The table lists the shear modulus and effective electron mass of 11 crystals of two elements, calculated with LDA in VASP.

| crystal | structure | shear modulus (GPa) | electron mass (mₑ) |
|---|---|---|---|
| BN | zinc blende | 402.13 | 0.382 |
| SiGe | R-3m | 58.61 | 0.203 |
| WS2 | P6_3/mmc | 48.25 | 0.472 |
| PdAs2 | C2/c | 45.84 | 0.203 |
| AlP | wurtzite | 45.30 | 0.314 |
| SrS | rock salt | 36.96 | 0.382 |
| ZnTe | zinc blende | 26.35 | 0.085 |
| CdTe | zinc blende | 15.01 | 0.052 |
| BaCl2 | fluorite | 14.32 | 0.874 |
| K2Te | antifluorite | 7.40 | 0.281 |
| Cu2O | Pn-3m | 4.56 | 0.958 |

Knowing the shear modulus of a crystal here says little about its effective electron mass. No crystal here exceeds BN in shear modulus, and none falls below Cu2O.